The table below lists the density and volume per atom of 10 crystals that contain indium, which I calculated with PBEsol in VASP 6.6.1. The mean atomic mass is taken from the formula, so it is not a calculated result like the rest of the table.

| crystal | structure | density (g/cm³) | mean atomic mass (u) | volume per atom (Å³) |
|---|---|---|---|---|
| Sc5In2N7 | I-4m2 | 4.495 | 39.46 | 14.6 |
| Al3Ga4InP8 | Pm | 3.597 | 45.15 | 20.8 |
| Al2InAsN2 | P3m1 | 5.014 | 45.29 | 15.0 |
| AlIn4P4N | R3m | 4.647 | 62.42 | 22.3 |
| InAgS2 | R-3m | 6.216 | 71.70 | 19.2 |
| Ga2InAs2P | P3m1 | 5.108 | 72.51 | 23.6 |
| Ga4In2As5P | Cm | 5.277 | 76.18 | 24.0 |
| Al4In6SbAs8P | P1 | 4.900 | 77.45 | 26.2 |
| In2PdSn2 | I4mm | 8.391 | 114.70 | 22.7 |
| In3Au5O4 | C2/m | 10.124 | 116.11 | 19.0 |

Where the mean atomic mass is higher, the density is mostly higher as well. Not every pair fits. For Al4In6SbAs8P and InAgS2 the mean atomic mass is 77.45 u and 71.70 u, the density 4.900 g/cm³ and 6.216 g/cm³, so Al4In6SbAs8P has the lower density in spite of its higher mean atomic mass. Although the atoms of Al4In6SbAs8P are heavier, it is less dense than InAgS2. The reason is that they take up more room, 26.2 Å³ per atom against 19.2 Å³. The density ranges from 3.597 g/cm³ for Al3Ga4InP8 up to 10.124 g/cm³ for In3Au5O4.